Listed here are 11 crystals of space group P-4m2 with their density, mean nearest-neighbour distance and band gap. The values were calculated with HSE06, using VASP 6.6.1.

| crystal | density (g/cm³) | mean nearest-neighbour distance (Å) | band gap (eV) |
|---|---|---|---|
| SiSn3O8 | 2.8 | 1.7784 | 4.1 |
| Nb2Co2SiGe | 7.7 | 2.4189 | 1.7 |
| HgPbTe2 | 6.6 | 2.9398 | 0.5 |
| GaAgSe2 | 5.6 | 2.4917 | 0.9 |
| ZnPbTe2 | 5.9 | 2.8091 | 0.8 |
| B2SbP | 5.0 | 2.0663 | 1.2 |
| Be4Te3Se | 4.9 | 2.3713 | 2.6 |
| Ti2PdPtGe2 | 8.7 | 2.5571 | 1.1 |
| In3AuP2Te2 | 6.1 | 2.6348 | 0.2 |
| AlCuTe2 | 5.2 | 2.6041 | 1.6 |
| BaLiCuO2 | 4.9 | 1.9783 | 3.4 |

The density is highest for Ti2PdPtGe2 and lowest for SiSn3O8, the two values being 8.7 g/cm³ and 2.8 g/cm³. Crystals with a higher density tend to have a larger mean nearest-neighbour distance as well, although the relation is not strict. Compared with ZnPbTe2, Nb2Co2SiGe has the higher density (7.7 g/cm³ against 5.9 g/cm³) and yet the smaller mean nearest-neighbour distance (2.4189 Å against 2.8091 Å). Ti2PdPtGe2 and HgPbTe2 also depart from the tendency: Ti2PdPtGe2 has the higher density (8.7 g/cm³ against 6.6 g/cm³), yet its mean nearest-neighbour distance of 2.5571 Å is smaller than the 2.9398 Å of HgPbTe2.